**Crystals that contain hafnium: elastic constant C33, longitudinal speed of sound and density**

The elastic constant C33, longitudinal speed of sound and density of 7 crystals that contain hafnium were calculated with PBEsol, using the unnamed plane-wave code, and are collected in the table.

<table>
<tr><th>crystal</th><th>structure</th><th>C33 (GPa)</th><th>longitudinal speed of sound (km/s)</th><th>density (g/cm³)</th></tr>
<tr><td>Mg2HfGeSe6</td><td>R3</td><td>87.24</td><td>4.003</td><td>5.561</td></tr>
<tr><td>HfO2</td><td>I4/m</td><td>217.89</td><td>4.539</td><td>8.301</td></tr>
<tr><td>HfTiC</td><td>R3m</td><td>231.10</td><td>5.240</td><td>9.180</td></tr>
<tr><td>Sr2HfTiO6</td><td>P4/mmm</td><td>353.89</td><td>7.067</td><td>6.452</td></tr>
<tr><td>ZrHfNbN3</td><td>P3m1</td><td>451.67</td><td>7.182</td><td>9.980</td></tr>
<tr><td>HfTiC2</td><td>P4/mmm</td><td>545.27</td><td>7.317</td><td>9.325</td></tr>
<tr><td>ZrHfTi2N4</td><td>P4mm</td><td>569.61</td><td>7.778</td><td>8.263</td></tr>
</table>

Without a single exception, the crystals stand in the same order for elastic constant C33 as for longitudinal speed of sound. For the 4 crystals that contain titanium, the mean longitudinal speed of sound is 6.851 km/s. The remaining crystals give 5.241 km/s.